Here are the density, mean nearest-neighbour distance and formation energy I calculated for 17 crystals of three elements, using PET-OMat-S as implemented in UPET.

```
crystal   structure  density (g/cm³)  mean nearest-neighbour distance (Å)  formation energy (eV/atom)
PdRuMo2      P4/mmm             10.6                                 2.59                        0.23
GdCuSb     P6_3/mmc              8.4                                 2.77                       -0.72
Zr7HfN8        C2/m              8.0                                 2.28                       -1.82
CoCu5Sn6        R-3              8.0                                 2.57                       -0.03
CoCuGe2      Pmn2_1              7.9                                 2.38                       -0.05
Zr8C3N5          Cm              6.9                                 2.29                       -1.52
ZrRuSi2      P4/mmm              6.8                                 2.77                       -0.39
VAgSe2         R-3m              6.6                                 2.66                       -0.35
InTlS2     P6_3/mmc              6.4                                 2.82                       -0.53
Sc2Ni2Sn     P4/mbm              6.3                                 2.63                       -0.62
HgPb3S4        P3m1              5.9                                 2.74                       -0.32
GeSnSe2      P4/mmm              5.7                                 2.94                       -0.29
Ag3BrCl2      P-6m2              5.6                                 2.83                       -0.50
GaBAs2          R3m              5.1                                 2.20                        0.05
Sc3GaN4      I4/mmm              4.8                                 2.21                       -1.44
LiFeP        P4/nmm              3.9                                 2.34                       -0.67
Si8Ge7C       F-43m              3.8                                 2.27                        0.15
```

GeSnSe2 comes out with the largest mean nearest-neighbour distance in the table (2.94 Å), and GaBAs2 with the smallest mean nearest-neighbour distance (2.20 Å). Sorting the table by density does not bring the mean nearest-neighbour distance into any recognisable order.